**Crystals of space group P3m1: band gaps**

This table summarises the band gaps of 10 crystals of space group P3m1. The values are not measured but were calculated with r2SCAN+D3(BJ) in VASP. The geometries were not optimised in this step, having previously been relaxed with r2SCAN. The column of mean atomic mass is obtained from the formula of each crystal rather than from the calculations.

| crystal | band gap (eV) | mean atomic mass (u) |
|---|---|---|
| Ga2InBi2P | 0.00 | 117.2 |
| AlIn3Sb3P | 0.00 | 96.0 |
| InBSb2 | 0.00 | 92.3 |
| In5Cu6Ag | 0.00 | 88.6 |
| AlIn2SbP2 | 0.00 | 73.4 |
| SiGe7 | 0.41 | 67.1 |
| Mg3HgSe2S2 | 1.54 | 61.9 |
| Mg6TeSe3S2 | 1.98 | 47.9 |
| SiC | 2.18 | 20.0 |
| SiC7 | 1.52 | 14.0 |

In general, the mean atomic mass decreases as the band gap increases, although the correspondence is not strict. One departure concerns Mg6TeSe3S2 and SiC7. With a band gap of 1.98 eV, Mg6TeSe3S2 exceeds SiC7 (1.52 eV), while its mean atomic mass, at 47.9 u, is higher than that of SiC7, at 14.0 u.